Data memo: mean nearest-neighbour distance and Young's modulus of crystals of space group Imma

The table lists the mean nearest-neighbour distance and Young's modulus of 12 crystals of space group Imma, calculated with PET-OMAD-S in UPET.

```
crystal     mean nearest-neighbour distance (Å)  Young's modulus (GPa)
Mg3ZnTeSe3                               2.7107                   86.1
ZrVRe                                    2.7388                  120.0
ScTaC2                                   2.2221                  414.3
TiTaC                                    2.1198                  150.9
MgAlInS4                                 2.4539                   70.3
NbVC2                                    2.1255                  393.6
LuAlSn                                   2.8891                   62.9
Zr2HfTiN4                                2.2206                  352.5
LuGaSn                                   2.8498                   57.1
AlCuW                                    2.5195                  260.8
K2Li2SeS                                 2.7623                   40.6
TiSnSe4                                  2.5817                   49.8
```

Crystals with a larger mean nearest-neighbour distance mostly have a lower Young's modulus. Compare ScTaC2 and TiTaC. The mean nearest-neighbour distance is 2.2221 Å for ScTaC2 and 2.1198 Å for TiTaC, and the Young's modulus is 414.3 GPa for ScTaC2 and 150.9 GPa for TiTaC. The crystal with the larger mean nearest-neighbour distance thus has the higher Young's modulus, against the tendency. The Young's modulus ranges from 40.6 GPa for K2Li2SeS to 414.3 GPa for ScTaC2.